### On the volume per atom and density of crystals of space group P2/m

The table lists the volume per atom and density of 10 crystals of space group P2/m, calculated with MACE-MPA-0+D3(BJ) in MACE. The column of mean atomic mass follows from the chemical formula and was not calculated.

| crystal | mean atomic mass (u) | volume per atom (Å³) | density (g/cm³) |
|---|---|---|---|
| ZrSi3O8 | 25.29 | 9.08 | 4.63 |
| LiCrF4 | 22.49 | 11.28 | 3.31 |
| AlInCu2O4 | 41.61 | 11.98 | 5.77 |
| Y3Sc2GaN6 | 42.53 | 12.86 | 5.49 |
| Al4Se3S3 | 44.10 | 19.67 | 3.72 |
| HfSeS | 96.51 | 22.65 | 7.08 |
| HfPtSe4 | 114.91 | 22.72 | 8.40 |
| HfTeSe | 128.35 | 26.97 | 7.90 |
| ScSbTe3 | 109.90 | 30.50 | 5.98 |
| MnPbI2Cl2 | 97.81 | 32.33 | 5.02 |

The largest volume per atom in the table belongs to MnPbI2Cl2, the smallest volume per atom to ZrSi3O8. On the whole, a higher mean atomic mass goes with a larger volume per atom. Compare HfPtSe4 and MnPbI2Cl2: the first has the higher mean atomic mass, 114.91 u against 97.81 u, but its volume per atom is smaller, 22.72 Å³ against 32.33 Å³. For HfSeS and MnPbI2Cl2, the mean atomic mass is almost the same (96.51 u and 97.81 u), while the volume per atom is 22.65 Å³ for the first and 32.33 Å³ for the second.